Computed gap between filled and empty levels and defect formation energy of oxygen interstitials in crystals that contain nitrogen

10 oxygen interstitials in crystals that contain nitrogen, each with its gap between filled and empty levels and defect formation energy. The numbers come from my r2SCAN calculations in the unnamed plane-wave code.

| crystal | crystal structure | defect | gap between filled and empty levels (eV) | defect formation energy (eV) |
|---|---|---|---|---|
| ScGa5N6 | R3 | O interstitial, cell of 25 atoms | 2.4 | 0.718 |
| AlGaIn2N4 | I-4 | O interstitial, cell of 33 atoms | 1.2 | 0.934 |
| Sc4AlN5 | R-3m | O interstitial, cell of 41 atoms | 0.4 | 0.753 |
| BaCuN | C2/c | O interstitial, cell of 37 atoms | 0.0 | -2.200 |
| In4As2PN | Cm | O interstitial, cell of 33 atoms | 0.1 | -1.646 |
| ScInN2 | P4/mmm | O interstitial, cell of 33 atoms | 1.1 | 0.694 |
| SrN6 | Fddd | O interstitial, cell of 57 atoms | 2.6 | 0.897 |
| ScAlIn3N5 | R3m | O interstitial, cell of 31 atoms | 0.9 | -0.869 |
| Y2CN2O2 | P6_3/mmc | O interstitial, cell of 43 atoms | 3.4 | 0.754 |
| AlN | wurtzite | O interstitial, cell of 49 atoms | 4.7 | 1.471 |

Of all entries, the O interstitial in AlN has the largest gap between filled and empty levels (4.7 eV) and the O interstitial in BaCuN the smallest (0.0 eV). A larger gap between filled and empty levels tends to go with a higher defect formation energy, though not in every case. The O interstitial in ScInN2 and the O interstitial in Sc4AlN5 go against this. The O interstitial in ScInN2 has the larger gap between filled and empty levels (1.1 eV against 0.4 eV), yet its defect formation energy is lower: 0.694 eV against 0.753 eV. 4 crystals contain indium. Their gap between filled and empty levels averages 0.8 eV, against 2.2 eV for the remaining ones.

Defect energies are for neutral defects, with atoms exchanged with the pure elements.